Calculated maximum gap near the Fermi level, distance to the site's neighbours and change in volume per atom of point defects in crystals that contain magnesium

Table below has 18 point defects in crystals that contain magnesium. Columns: maximum gap near the Fermi level, distance to the site's neighbours and change in volume per atom. All values calculated with r2SCAN in the unnamed code.

```
crystal        crystal structure                      defect  max. gap near the Fermi level (eV)  mean distance to neighbours (Å)  change in volume (%)
MgAl2O4                   spinel                    3.12% Se                               4.596                             2.36                  2.80
MgCN2                   P6_3/mmc                     5.56% B                               4.070                             1.32                  0.15
MgMoO4                      C2/m   V-doped, cell of 24 atoms                               3.195                             1.72                 −1.09
Mg2SeS                       R3m  Br-doped, cell of 32 atoms                               3.088                             2.75                  1.31
Mg5ZnO6                     Amm2                    3.33% Li                               2.961                             2.10                 −0.41
MgCdSn2O6                     R3  Ta-doped, cell of 40 atoms                               2.515                             2.01                  0.66
MgZnO2                      P3m1  Cl-doped, cell of 36 atoms                               2.145                             2.39                  4.44
Mg2ZnO3                    P-3m1  Sb-doped, cell of 36 atoms                               1.893                             2.30                  5.96
MgZn4Te5                     R3m  Br-doped, cell of 30 atoms                               1.605                             2.79                  0.89
MgSiP2                     I-42d  Sb-doped, cell of 64 atoms                               1.604                             2.54                  1.27
Mg2Zn3CdO6                  P3m1                    8.33% Ga                               1.603                             2.04                  0.61
MgTi2O5                     Cmcm   P-doped, cell of 48 atoms                               1.389                             2.43                  3.15
MgZn7O8                       Pm   F-doped, cell of 32 atoms                               1.368                             2.15                  1.88
Mg2ZnCd2HgTe6                 C2                      25% In                               1.057                             2.94                  1.49
MgHgTe2                    I-42d                      25% Ag                               0.877                             2.76                 −1.01
Mg2Zn2Hg3Te7                  Cm                    4.76% Sb                               0.789                             2.70                 −0.17
Mg2InAgS4                  I-42m                      25% Bi                               0.345                             2.86                  8.90
MgCu2GeTe4                 I-42m  Hg-doped, cell of 40 atoms                               0.257                             2.83                  2.40
```

Trend: larger maximum gap near the Fermi level, smaller distance to the site's neighbours. It holds for most rows, not all. Compare Br-doped Mg2SeS and Mg2Zn3CdO6 with 8.33% Ga. Br-doped Mg2SeS has the larger maximum gap near the Fermi level, 3.088 eV against 1.603 eV. But its distance to the site's neighbours is larger, 2.75 Å against 2.04 Å.